# Computed effective electron mass, minimum direct gap and effective hole mass across crystals that contain aluminium

So far, 8 crystals that contain aluminium have been calculated with LDA in Quantum ESPRESSO 7.5, and their effective electron mass, minimum direct gap and effective hole mass are listed in the table. Relaxation of the structures had been done with PBEsol before this step. The mean atomic mass is not a calculated result but follows from the formula.

```
crystal            electron mass (mₑ)  mean atomic mass (u)  minimum direct gap (eV)  hole mass (mₑ)
LiAlO2 (P4_12_12)                 0.5                 16.48                     4.63           2.475
Sc2AlN3 (R3)                      0.6                 26.49                     2.07           0.459
Sc2AlN3 (C2/m)                    0.3                 26.49                     0.79           0.402
YSc2Al3N6 (C2/m)                  0.4                 28.65                     1.70           0.467
YAlN2 (R-3m)                      0.3                 35.98                     2.01           0.461
Al2Ga3InN6 (P3m1)                 0.2                 38.50                     0.90           0.577
Al5As3P2 (R3m)                    0.3                 42.16                     2.00           0.273
AlGaCu2Se4 (I-4)                  0.1                 67.46                     0.41           0.163
```

As a rule, a larger effective electron mass goes along with a lower mean atomic mass in this table. The trend does not hold for YSc2Al3N6 and Sc2AlN3 (C2/m). Although YSc2Al3N6 has the larger effective electron mass (0.4 mₑ against 0.3 mₑ), its mean atomic mass is higher: 28.65 u against 26.49 u. At 0.6 mₑ, the effective electron mass of Sc2AlN3 (R3) is the largest in the set, while AlGaCu2Se4 comes lowest with 0.1 mₑ. For the rest of the table the mean effective electron mass is 0.3 mₑ, whereas the 3 crystals that contain scandium average 0.4 mₑ.